Substitution energy and change in volume per atom of point defects in crystals that contain indium

For 11 point defects in crystals that contain indium, substitution energy and change in volume per atom were calculated with PBE+D3(BJ) using VASP and are tabulated below.

```json
[
  {"crystal": "Ga2In2Se3S", "crystal structure": "P3m1", "defect": "Hg-doped, cell of 32 atoms", "substitution energy (eV)": 1.381, "change in volume (%)": 0.21},
  {"crystal": "InSb3Te4Se2", "crystal structure": "P1", "defect": "P-doped, cell of 30 atoms", "substitution energy (eV)": 1.189, "change in volume (%)": -1.49},
  {"crystal": "GaInSe2", "crystal structure": "R3m", "defect": "I-doped, +2% biaxial strain in the (0001) plane, cell of 28 atoms", "substitution energy (eV)": 0.927, "change in volume (%)": 0.88},
  {"crystal": "GaInS2", "crystal structure": "R3m", "defect": "Hg-doped, cell of 28 atoms", "substitution energy (eV)": 1.516, "change in volume (%)": -1.11},
  {"crystal": "InSe", "crystal structure": "P6_3/mmc", "defect": "Ge-doped, cell of 32 atoms", "substitution energy (eV)": 1.242, "change in volume (%)": -0.50},
  {"crystal": "GaIn3Se2S2", "crystal structure": "R3m", "defect": "Cl-doped, cell of 32 atoms", "substitution energy (eV)": 0.274, "change in volume (%)": 0.04},
  {"crystal": "In4Se3S", "crystal structure": "P3m1", "defect": "Ga-doped, cell of 32 atoms", "substitution energy (eV)": -0.083, "change in volume (%)": -1.08},
  {"crystal": "GaIn3Se3S", "crystal structure": "P3m1", "defect": "Cd-doped, +3% biaxial strain in the (0001) plane, cell of 32 atoms", "substitution energy (eV)": 0.790, "change in volume (%)": -0.86},
  {"crystal": "InTe", "crystal structure": "P6_3/mmc", "defect": "Pb-doped, cell of 32 atoms", "substitution energy (eV)": 0.862, "change in volume (%)": 0.63},
  {"crystal": "GaInSeS", "crystal structure": "P3m1", "defect": "Ge-doped, cell of 32 atoms", "substitution energy (eV)": 1.492, "change in volume (%)": 0.82},
  {"crystal": "In4TeSe2S", "crystal structure": "P3m1", "defect": "Zn-doped, cell of 32 atoms", "substitution energy (eV)": 0.541, "change in volume (%)": -1.97}
]
```

Here the substitution energy says little about the change in volume per atom. Mean change in volume per atom: 0.00 % for the 6 crystals that contain gallium, -0.88 % for the rest.

The energies given are for neutral defects, taking the pure elements as the source and sink of atoms.